Calculations with LDA in VASP yield the lattice parameter c and formation energy of the 9 crystals of space group Cmm2 that contain oxygen in the table.

| crystal | c (Å) | formation energy (eV/atom) |
|---|---|---|
| WTeSe3O3 | 5.50 | −0.62 |
| TaNbMo2O8 | 5.62 | −2.68 |
| Hf2VIrO8 | 6.04 | −2.90 |
| NbIrRu2O8 | 6.05 | −1.80 |
| Hf2NbVO8 | 6.17 | −3.38 |
| Hf2TiNbO8 | 6.18 | −3.54 |
| Hf2NbIrO8 | 6.19 | −3.00 |
| Hf2TaIrO8 | 6.20 | −3.04 |
| LuHf2NbO8 | 6.37 | −3.69 |

Where the formation energy is higher, the lattice parameter c is mostly smaller. The tendency does not hold for Hf2NbIrO8 and Hf2NbVO8: the formation energy of Hf2NbIrO8 is higher (−3.00 eV/atom against −3.38 eV/atom), but its lattice parameter c, 6.19 Å, is larger than that of Hf2NbVO8, 6.17 Å. Also contrary to the tendency, Hf2TaIrO8 has a higher formation energy than Hf2TiNbO8, −3.04 eV/atom compared with −3.54 eV/atom, while its lattice parameter c, at 6.20 Å, is larger than the 6.18 Å found for Hf2TiNbO8.

These calculations say nothing about whether all the crystals can be made. Some of them exist only on paper.